Density of states near the Fermi level and net spin moment per atom of films with (11-20) faces

Below you'll find density of states near the Fermi level and net spin moment per atom for 15 films with (11-20) faces. These are calculated values. I used VASP with r2SCAN. Before these runs, the structures were relaxed with a different method, PBEsol.

```json
[
  {"crystal": "CoRu(11-20)", "crystal structure": "R-3m", "film": "7.7 Å", "DOS within 0.2 eV of the Fermi level (states/eV per atom)": 1.16, "net moment per atom (μB)": 1.086},
  {"crystal": "CoNiRu(11-20)", "crystal structure": "P3m1", "film": "3.8 Å", "DOS within 0.2 eV of the Fermi level (states/eV per atom)": 1.15, "net moment per atom (μB)": 1.198},
  {"crystal": "NiPd(11-20)", "crystal structure": "WC type", "film": "5.3 Å", "DOS within 0.2 eV of the Fermi level (states/eV per atom)": 1.02, "net moment per atom (μB)": 0.601},
  {"crystal": "CoNi(11-20)", "crystal structure": "WC type", "film": "7.3 Å", "DOS within 0.2 eV of the Fermi level (states/eV per atom)": 0.96, "net moment per atom (μB)": 1.326},
  {"crystal": "MnCo(11-20)", "crystal structure": "WC type", "film": "4.9 Å", "DOS within 0.2 eV of the Fermi level (states/eV per atom)": 0.90, "net moment per atom (μB)": 2.657},
  {"crystal": "FeNiPt(11-20)", "crystal structure": "P3m1", "film": "4.0 Å", "DOS within 0.2 eV of the Fermi level (states/eV per atom)": 0.85, "net moment per atom (μB)": 1.502},
  {"crystal": "CoNiCu(11-20)", "crystal structure": "P3m1", "film": "4.9 Å", "DOS within 0.2 eV of the Fermi level (states/eV per atom)": 0.84, "net moment per atom (μB)": 0.884},
  {"crystal": "CoRh(11-20)", "crystal structure": "R-3m", "film": "6.5 Å", "DOS within 0.2 eV of the Fermi level (states/eV per atom)": 0.81, "net moment per atom (μB)": 1.450},
  {"crystal": "NiCu(11-20)", "crystal structure": "R-3m", "film": "4.9 Å", "DOS within 0.2 eV of the Fermi level (states/eV per atom)": 0.81, "net moment per atom (μB)": 0.294},
  {"crystal": "CoCuPt(11-20)", "crystal structure": "P3m1", "film": "4.0 Å", "DOS within 0.2 eV of the Fermi level (states/eV per atom)": 0.77, "net moment per atom (μB)": 0.842},
  {"crystal": "FeNi(11-20)", "crystal structure": "WC type", "film": "7.4 Å", "DOS within 0.2 eV of the Fermi level (states/eV per atom)": 0.76, "net moment per atom (μB)": 1.806},
  {"crystal": "SrMn2As2(11-20)", "crystal structure": "P-3m1", "film": "5.9 Å", "DOS within 0.2 eV of the Fermi level (states/eV per atom)": 0.50, "net moment per atom (μB)": 1.468},
  {"crystal": "MnAlPt(11-20)", "crystal structure": "P6_3/mmc", "film": "6.4 Å", "DOS within 0.2 eV of the Fermi level (states/eV per atom)": 0.49, "net moment per atom (μB)": 1.378},
  {"crystal": "NiCu3(11-20)", "crystal structure": "R-3m", "film": "7.5 Å", "DOS within 0.2 eV of the Fermi level (states/eV per atom)": 0.48, "net moment per atom (μB)": 0.116},
  {"crystal": "Al3Co(11-20)", "crystal structure": "R-3m", "film": "8.4 Å", "DOS within 0.2 eV of the Fermi level (states/eV per atom)": 0.42, "net moment per atom (μB)": 0.290}
]
```

Density of states near the Fermi level and net spin moment per atom don't seem related here. Neither one tells you much about the other.